## Calculated band gap, lattice parameter b and lattice parameter c of crystals of space group Ibam

Listed here are 8 crystals of space group Ibam with their band gap, lattice parameter b and lattice parameter c. The values come from calculations with PBE, run in the unnamed code.

```
crystal	band gap (eV)	b (Å)	c (Å)
LiAg3O2	0.759	10.0043	5.736
Lu2Co3Si5	0.000	11.2099	5.450
NaAlHg2As2	0.000	11.5101	7.066
Lu2Fe3Si5	0.000	11.6905	5.323
K2MnS2	0.980	12.7161	6.300
Rb2MnS2	1.112	13.2991	6.422
Cs2MnS2	1.224	13.9876	6.528
K2NaAlP2	1.501	14.6984	6.316
```

In most cases, a crystal whose lattice parameter b is larger also has a larger band gap. Compared with LiAg3O2, NaAlHg2As2 has a larger lattice parameter b, 11.5101 Å against 10.0043 Å. Even so, its band gap of 0.000 eV is smaller than that of LiAg3O2, 0.759 eV. With each step down the group, the band gap increases: K2MnS2 0.980 eV, Rb2MnS2 1.112 eV, Cs2MnS2 1.224 eV.